Values of density of states near the Fermi level and outward shift of the neighbours in aluminium vacancies in crystals that contain aluminium

Below you will find 17 aluminium vacancies in crystals that contain aluminium, each with its density of states near the Fermi level and outward shift of the neighbours as calculated in VASP with r2SCAN.

```
crystal      crystal structure                                                            defect  DOS within 0.4 eV of the Fermi level (states/eV per atom)  mean outward shift of neighbours (Å)
Al3PN2                    P3m1                        Al vacancy (site 3 of 6), cell of 35 atoms                                                       0.16                                  0.47
Ti3AlN4                  P-43m                                      Al vacancy, cell of 31 atoms                                                       0.47                                  0.30
Al4PN3                    P3m1                        Al vacancy (site 3 of 4), cell of 31 atoms                                                       0.20                                  0.17
TiAl                   WC type                                      Al vacancy, cell of 35 atoms                                                       1.03                                  0.02
Nb3Al                    Pm-3n                                      Al vacancy, cell of 31 atoms                                                       1.21                                  0.01
NaAlSi                  P4/nmm                                      Al vacancy, cell of 23 atoms                                                       0.21                                  0.01
Ti4AlGeC2                P-6m2                                      Al vacancy, cell of 31 atoms                                                       0.49                                  0.01
HfAl                    P4/mmm                                      Al vacancy, cell of 31 atoms                                                       0.67                                  0.00
La3Al11                   Immm                       Al vacancy (12-fold site), cell of 27 atoms                                                       0.32                                  0.00
V2AlC                 P6_3/mmc                                      Al vacancy, cell of 31 atoms                                                       0.60                                 −0.01
YAl2               cubic Laves                                      Al vacancy, cell of 23 atoms                                                       0.56                                 −0.02
TiTaNbAl9                 Fmm2  Al vacancy (next to 8 Al, 1 Nb, 2 Ta and 1 Ti), cell of 35 atoms                                                       0.35                                 −0.02
TiAlCo4                  F-43m                                      Al vacancy, cell of 23 atoms                                                       0.93                                 −0.03
Ti2TaNbAl12               Pmmm                        Al vacancy (site 6 of 6), cell of 31 atoms                                                       0.42                                 −0.04
TaNb2Al12Mo               Pmmm                        Al vacancy (site 6 of 6), cell of 31 atoms                                                       0.26                                 −0.06
AlB3Sb2P2                 Cmm2                                      Al vacancy, cell of 31 atoms                                                       0.15                                 −0.24
Al3In3As2N4               P3m1                        Al vacancy (site 3 of 3), cell of 35 atoms                                                       0.10                                 −0.32
```

Of the crystals in the table, the Al vacancy in Al3PN2 has the largest outward shift of the neighbours (0.47 Å) and the Al vacancy in Al3In3As2N4 the smallest outward shift of the neighbours (−0.32 Å). There is no clear pattern linking the density of states near the Fermi level to the outward shift of the neighbours in these data.